Point defects in crystals that contain mercury: substitution energy and distance to the site's neighbours

Here are 9 point defects in crystals that contain mercury, and for each one we've got the substitution energy and distance to the site's neighbours, computed with r2SCAN using the unnamed code.

| crystal | crystal structure | defect | substitution energy (eV) | mean distance to neighbours (Å) |
|---|---|---|---|---|
| LaHg | P4/mmm | Ga-doped, +3% biaxial strain in the (001) plane, cell of 32 atoms | -0.142 | 3.57 |
| Ac4LiHgGe2 | R-3m | Mg-doped, cell of 32 atoms | 1.216 | 3.44 |
| SrHg | CsCl type | Ag-doped, cell of 32 atoms | 0.723 | 3.42 |
| CdHgTeSe | P3m1 | In-doped, cell of 36 atoms | 0.232 | 2.76 |
| Cu2HgSiTe4 | I-42m | Bi-doped, cell of 32 atoms | 1.133 | 2.69 |
| CuAgHgSiSe4 | I-4 | Ga-doped, cell of 32 atoms | 0.010 | 2.63 |
| Hg3S2Cl2 | I2_13 | Se-doped, cell of 28 atoms | -0.065 | 2.53 |
| MgZn3Hg2S6 | Cm | Cd-doped, cell of 24 atoms | 0.424 | 2.51 |
| Zn3Hg2S5 | R3m | N-doped, cell of 30 atoms | 3.474 | 1.97 |

As far as this table goes, distance to the site's neighbours and substitution energy look unrelated. The defect energies are for neutral defects, with atoms exchanged with the pure elements.